**Change in volume per atom and substitution energy of gold-doped crystals that contain selenium**

VASP 6.6.1 calculations with PBE provided the change in volume per atom and substitution energy of the 9 gold-doped crystals that contain selenium in the table.

| crystal | crystal structure | defect | change in volume (%) | substitution energy (eV) |
|---|---|---|---|---|
| PbSe | rock salt | Au-doped, cell of 32 atoms | -2.081 | 2.302 |
| ZnCdSe2 | R3m | Au-doped, cell of 28 atoms | -1.003 | 1.941 |
| Cd2SeS | P3m1 | Au-doped, cell of 36 atoms | -0.721 | 2.320 |
| Mg2Cd4SeS5 | P3m1 | Au-doped, cell of 36 atoms | 0.063 | 3.604 |
| ZnCd2SeS2 | P3m1 | Au-doped, cell of 24 atoms | 0.583 | 2.178 |
| ZnSe | zinc blende | Au-doped, cell of 32 atoms | 0.683 | 2.191 |
| PdSe | NiAs type | Au-doped, cell of 36 atoms | 0.848 | 0.867 |
| MnSe | NiAs type | Au-doped, cell of 36 atoms | 0.866 | 1.611 |
| PdSe2 | Pa-3 | Au-doped, cell of 24 atoms | 1.654 | 0.938 |

Of the crystals listed, Au-doped Mg2Cd4SeS5 has the highest substitution energy (3.604 eV) and Au-doped PdSe the lowest (0.867 eV). The table shows a tendency for the change in volume per atom and the substitution energy to vary in opposite directions. Au-doped Mg2Cd4SeS5 and Au-doped PbSe are one exception. Au-doped Mg2Cd4SeS5 has the larger change in volume per atom of the two, 0.063 % compared with -2.081 %, while its substitution energy, 3.604 eV, is higher than that of Au-doped PbSe, 2.302 eV. Another exception concerns Au-doped ZnSe and Au-doped ZnCdSe2. The change in volume per atom of Au-doped ZnSe, 0.683 %, is larger than that of Au-doped ZnCdSe2, -1.003 %, yet the substitution energy of Au-doped ZnSe, 2.191 eV, is higher than that of Au-doped ZnCdSe2, 1.941 eV. The mean substitution energy is 2.701 eV for the 3 crystals that contain sulfur and 1.642 eV for the rest.